Here are densities of states near the Fermi level for 8 crystals of space group Pm-3n. None of these are measured. They were calculated with PBE in SIESTA 5.4.2. The structures used here come from an earlier relaxation with PBEsol. Note on the mass column: it is taken from the formula, not from the calculations.

| crystal | DOS within 0.2 eV of the Fermi level (states/eV per atom) | mean atomic mass (u) |
|---|---|---|
| Cr3Ga | 0.656 | 56 |
| Nb3Rh | 0.774 | 95 |
| AgMo3 | 0.785 | 99 |
| TiMo3 | 0.914 | 84 |
| Nb3Si | 1.250 | 77 |
| Nb3Ge | 1.343 | 88 |
| Nb3Sn | 1.432 | 99 |
| Nb3Al | 1.454 | 76 |

In this table, density of states near the Fermi level and mean atomic mass show no clear relation. Going down a group gives this series: Nb3Si 1.250 states/eV per atom, Nb3Ge 1.343 states/eV per atom, Nb3Sn 1.432 states/eV per atom. Each step increases the density of states near the Fermi level.

5 crystals here contain niobium. Their mean density of states near the Fermi level is 1.251 states/eV per atom. For the others, it is 0.785 states/eV per atom. Nb3Al has the highest density of states near the Fermi level, at 1.454 states/eV per atom. Cr3Ga has the lowest, at 0.656 states/eV per atom.